Table of density and mean nearest-neighbour distance for crystals that contain tungsten

The table lists the density and mean nearest-neighbour distance of 10 crystals that contain tungsten, calculated with r2SCAN in VASP.

| crystal | structure | density (g/cm³) | mean nearest-neighbour distance (Å) |
|---|---|---|---|
| NbW2CN2 | Cm | 12.36 | 2.047 |
| TaCo6W | Fm-3m | 13.00 | 2.531 |
| W2SiGeO8 | Imm2 | 8.34 | 1.838 |
| W5Se8 | C2/m | 10.00 | 2.508 |
| TaWMo2N4 | Amm2 | 12.30 | 2.178 |
| WO3 | Cmcm | 6.87 | 1.800 |
| W2Ge3 | I4/mmm | 12.84 | 2.681 |
| Ta3W5 | Pmmm | 18.28 | 2.767 |
| W3GeO8 | Pmmm | 9.64 | 1.935 |
| ZrWMo | Imma | 11.14 | 2.843 |

Crystals with a larger mean nearest-neighbour distance mostly have a higher density as well, though not without exception. ZrWMo has a larger mean nearest-neighbour distance than TaCo6W (2.843 Å against 2.531 Å), yet its density is lower: 11.14 g/cm³ against 13.00 g/cm³. For the 3 crystals that contain oxygen, the mean density comes to 8.28 g/cm³. The remaining crystals average 12.85 g/cm³. Of all entries, Ta3W5 has the highest density, 18.28 g/cm³, and WO3 the lowest, 6.87 g/cm³. The results say nothing about whether all of these crystals can be made, and some of them exist only on paper.